### Crystals of two elements: Debye temperature and shear modulus

The table lists the Debye temperature and shear modulus of 10 crystals of two elements, all calculated with CHGNet 0.3.0 in the chgnet package.

```
crystal    structure  elastic Debye temperature (K)  shear modulus (GPa)
Be5Pd          F-43m                          514.0                47.87
NbW2            Fmmm                          233.2                47.38
AlRh       CsCl type                          332.9                44.56
TaW2            Fmmm                          206.6                44.26
CrN           I4/mmm                          415.4                40.21
TaSi2         P6_222                          268.6                34.15
GeC      zinc blende                          309.3                25.44
HfZn2    cubic Laves                          179.9                19.15
InP      zinc blende                          208.9                15.86
CdS      zinc blende                          125.2                 5.52
```

The shear modulus ranges from 5.52 GPa for CdS to 47.87 GPa for Be5Pd. Where the Debye temperature is higher, the shear modulus is usually higher too. An exception is CrN against NbW2: CrN has the higher Debye temperature of the two (415.4 K against 233.2 K), yet its shear modulus of 40.21 GPa is lower than that of NbW2 (47.38 GPa). Although the Debye temperature of TaW2 (206.6 K) is close to that of InP (208.9 K), the shear moduli are clearly apart, 44.26 GPa and 15.86 GPa.